**Crystals that contain titanium compared by mean nearest-neighbour distance and density**

We calculated the mean nearest-neighbour distance and density of 13 crystals that contain titanium with PET-OMAD-S in UPET, and the table summarizes the results. No calculation was needed for the mean atomic mass, since it follows from the formula. Keep in mind that these calculations say nothing about whether each crystal can be made. Some of them are known only from calculations.

| crystal | structure | mean atomic mass (u) | mean nearest-neighbour distance (Å) | density (g/cm³) |
|---|---|---|---|---|
| TiCu | P4/mmm | 56 | 2.67 | 6.79 |
| ZrTi3O8 | I-42m | 30 | 1.89 | 4.98 |
| HfTiS4 | Cmmm | 59 | 2.42 | 4.79 |
| Sr2TiSnO6 | P4/mmm | 44 | 2.12 | 5.78 |
| TiSi5N8 | F-43m | 21 | 1.85 | 4.07 |
| HfTi3Si4 | Pmmn | 54 | 2.60 | 5.96 |
| TiSiGe2N4 | I-4 | 35 | 1.91 | 4.46 |
| Zr3TiO8 | I-42m | 37 | 1.98 | 5.71 |
| Ti3TaAl8 | Cm | 45 | 2.70 | 4.80 |
| Ti2Cd | I4/mmm | 69 | 2.80 | 6.55 |
| TiPdSi2 | P2_1/m | 53 | 2.42 | 5.97 |
| Zr2TiPb3O9 | Cmmm | 66 | 2.11 | 8.13 |
| TiNb | R-3m | 70 | 2.86 | 6.73 |

The density is highest for Zr2TiPb3O9 (8.13 g/cm³) and lowest for TiSi5N8 (4.07 g/cm³). The mean atomic mass and the density tend to go together in this table: a higher mean atomic mass usually comes with a higher density.

Compare HfTiS4 with Sr2TiSnO6. Although HfTiS4 has the higher mean atomic mass (59 u versus 44 u), its density of 4.79 g/cm³ is lower than the 5.78 g/cm³ of Sr2TiSnO6. Density is mean atomic mass over volume per atom. For HfTiS4 the mean atomic mass is higher than for Sr2TiSnO6, but the volume per atom is larger too, 20.5 Å³ against 12.6 Å³, and this is what makes HfTiS4 the less dense crystal. Ti3TaAl8 is a further exception. Its mean atomic mass is higher than that of Zr3TiO8 (45 u against 37 u), yet its density is lower than that of Zr3TiO8 (4.80 g/cm³ against 5.71 g/cm³). Ti3TaAl8 has the heavier atoms, yet it is the less dense of the two. This is because its volume per atom is larger, 15.6 Å³ compared with 10.9 Å³ for Zr3TiO8, which more than offsets the higher mass.